**Table of bulk modulus and band gap for crystals that contain lead**

The data set covers 6 crystals that contain lead. Their bulk modulus and band gap are computed values, from PBE calculations run in GPAW 26.7.0. Unlike the other columns, the mean atomic mass comes straight from the composition and involves no calculation of the crystal.

| crystal | structure | bulk modulus (GPa) | band gap (eV) | mean atomic mass (u) |
|---|---|---|---|---|
| ZrHfPb2O6 | P4/mmm | 161 | 2.348 | 78 |
| Ca2PbF6 | P-3m1 | 72 | 4.766 | 45 |
| YPbPTe | P4/mmm | 59 | 0.000 | 114 |
| Cd3PbSe4 | Pm-3m | 55 | 0.000 | 108 |
| PbBi | P4/mmm | 44 | 0.000 | 208 |
| SrPb3Te4 | Pm-3m | 37 | 0.897 | 152 |

Sorting the table by mean atomic mass shows that the band gap is mostly smaller where the mean atomic mass is higher, though not in every case. The trend does not hold for SrPb3Te4 and Cd3PbSe4. Although SrPb3Te4 has the higher mean atomic mass of the two (152 u versus 108 u), its band gap of 0.897 eV is larger than that of Cd3PbSe4 (0.000 eV).